I ran PBEsol calculations in GPAW for 12 crystals of space group F-43m, and the table gives their elastic constant C12, elastic constant C44 and volume per atom.

```
crystal	C12 (GPa)	C44 (GPa)	volume per atom (Å³)
CsNaGeCl6	9.3	6	29.3
ZnTeO4	62.0	13	26.0
Na2GaIn	22.0	19	22.1
SnSiO4	102.7	36	22.5
TiCO4	124.8	47	16.3
Li2AlPd	63.0	55	13.9
ZrTiIrMo	132.7	74	16.1
LiBeCuIr	124.6	91	10.7
SiCO4	158.4	96	13.5
TiIrWMo	196.9	123	15.0
Si7PbC8	130.0	193	11.2
Si7GeC8	136.5	232	10.6
```

In this set, Si7GeC8 has the highest elastic constant C44 and CsNaGeCl6 the lowest elastic constant C44, with values of 232 GPa and 6 GPa. Where the volume per atom is larger, the elastic constant C44 is mostly lower. The tendency does not hold for TiIrWMo and LiBeCuIr. With 15.0 Å³ against 10.7 Å³, TiIrWMo has the larger volume per atom, but its elastic constant C44, 123 GPa, is higher than that of LiBeCuIr, 91 GPa. The 4 crystals that contain carbon have a mean elastic constant C44 of 142 GPa, the others a mean of 52 GPa. LiBeCuIr and Si7GeC8 have nearly the same volume per atom (10.7 Å³ and 10.6 Å³) but clearly different values of the elastic constant C44 (91 GPa and 232 GPa).